# Calculated transverse speed of sound, mean nearest-neighbour distance and bulk modulus for crystals of three elements

Listed here are 11 crystals of three elements with their transverse speed of sound, mean nearest-neighbour distance and bulk modulus, as calculated with r2SCAN in GPAW.

| crystal | transverse speed of sound (km/s) | mean nearest-neighbour distance (Å) | bulk modulus (GPa) |
|---|---|---|---|
| LiZnSb (half-Heusler) | 2.49 | 2.7454 | 47.18 |
| AlGaCo (half-Heusler) | 2.93 | 2.4325 | 130.59 |
| In2AsP (P4/mmm) | 2.46 | 2.7876 | 78.55 |
| Ca2LiGa (Heusler) | 3.09 | 3.2443 | 30.56 |
| B2AsP (P-4m2) | 6.06 | 2.0022 | 156.30 |
| MgZn2S3 (P3m1) | 2.93 | 2.3452 | 71.56 |
| CdSnP2 (I-42d) | 2.58 | 2.5340 | 65.55 |
| GaInAs2 (P3m1) | 2.53 | 2.5211 | 63.56 |
| Cs2PtI6 (Fm-3m) | 1.05 | 3.0174 | 10.39 |
| Al2BiAs (P3m1) | 2.51 | 2.5592 | 57.06 |
| Pb4Se3S (Pm-3m) | 1.93 | 3.0640 | 52.84 |

Where one crystal has a higher bulk modulus than another, its mean nearest-neighbour distance is usually smaller. The mean nearest-neighbour distance of In2AsP is larger than that of GaInAs2 (2.7876 Å against 2.5211 Å), even though In2AsP has the higher bulk modulus (78.55 GPa against 63.56 GPa). No crystal here exceeds the bulk modulus of B2AsP, which is 156.30 GPa, and none falls below that of Cs2PtI6, which is 10.39 GPa.